All 9 crystals that contain scandium in the table were run through UPET with PET-OMat-S to obtain their transverse speed of sound, Young's modulus, formation energy and elastic constant C11.

```
crystal,transverse speed of sound (km/s),Young's modulus (GPa),formation energy (eV/atom),C11 (GPa)
Sc3InB (Pm-3m),3.4,117.29,-0.3942,149.2
ScAuP (P-62m),1.6,62.51,-0.7878,125.2
ScPd3 (Cu3Au type),2.3,137.99,-0.8491,177.7
ScTlSe2 (R-3m),1.9,60.75,-1.2594,75.1
Sc2TeSe (R-3m),2.5,85.66,-1.3657,107.4
ScAs (rock salt),3.2,125.61,-1.3663,187.8
Sc5As4Se (I4/m),3.3,129.96,-1.4538,174.6
Y3Sc2Al2N7 (R3m),4.5,255.48,-1.5319,323.2
Y3Sc3InN7 (R3m),4.4,270.79,-1.5340,328.7
```

As a rule, though with exceptions, the Young's modulus is lower in crystals whose formation energy is higher. Not every pair follows the tendency. The formation energy of Sc3InB is higher than that of ScTlSe2 (-0.3942 eV/atom versus -1.2594 eV/atom), while its Young's modulus of 117.29 GPa is higher than the 60.75 GPa of ScTlSe2. The highest formation energy in the table belongs to Sc3InB (-0.3942 eV/atom), the lowest formation energy to Y3Sc3InN7 (-1.5340 eV/atom).